**Crystals of space group P3m1, calculated minimum optical phonon frequency, shear modulus, elastic constant C12 and Poisson's ratio**

This table covers 12 crystals of space group P3m1. Listed are minimum optical phonon frequency, shear modulus, elastic constant C12 and Poisson's ratio, calculated at the PET-OMat-S level with UPET.

```
crystal     min. optical phonon at Γ (cm⁻¹)  shear modulus (GPa)  C12 (GPa)  Poisson's ratio
ScAlSb2                                30.5                 9.20       30.2           0.3988
MnFe2Co                               147.8               129.15       32.4           0.1155
Cd4Se3S                                29.3                15.60       38.8           0.3498
Co2BrN                                 96.6                28.26       74.9           0.2616
Al2NiRh                                97.4                64.02       89.6           0.3028
MgCdCo2O4                              26.1                25.21       90.5           0.3917
ScAl2InN4                              89.3                74.52       98.7           0.2891
ZnGeN2                                121.7                80.03       99.2           0.2633
In2Ni2Cu                               75.7                29.87      102.2           0.3676
Ni2AuPtSi2                             75.5                42.67      125.9           0.3602
TaVN                                  131.2                94.97      140.3           0.3222
Pt2RhIr                                49.1                79.83      193.3           0.3590
```

Poisson's ratio is highest for ScAlSb2 (0.3988) and lowest for MnFe2Co (0.1155). In most pairs of crystals, the one with the higher Poisson's ratio has the lower minimum optical phonon frequency. In2Ni2Cu and Cd4Se3S run against this tendency. In2Ni2Cu has the higher Poisson's ratio, 0.3676 against 0.3498, yet its minimum optical phonon frequency is higher: 75.7 cm⁻¹ against 29.3 cm⁻¹. TaVN and Co2BrN also break the tendency. TaVN has the higher Poisson's ratio of the two, 0.3222 against 0.2616, but its minimum optical phonon frequency of 131.2 cm⁻¹ is higher than the 96.6 cm⁻¹ of Co2BrN. The 3 crystals that contain cobalt have a mean Poisson's ratio of 0.2563. The others average 0.3348.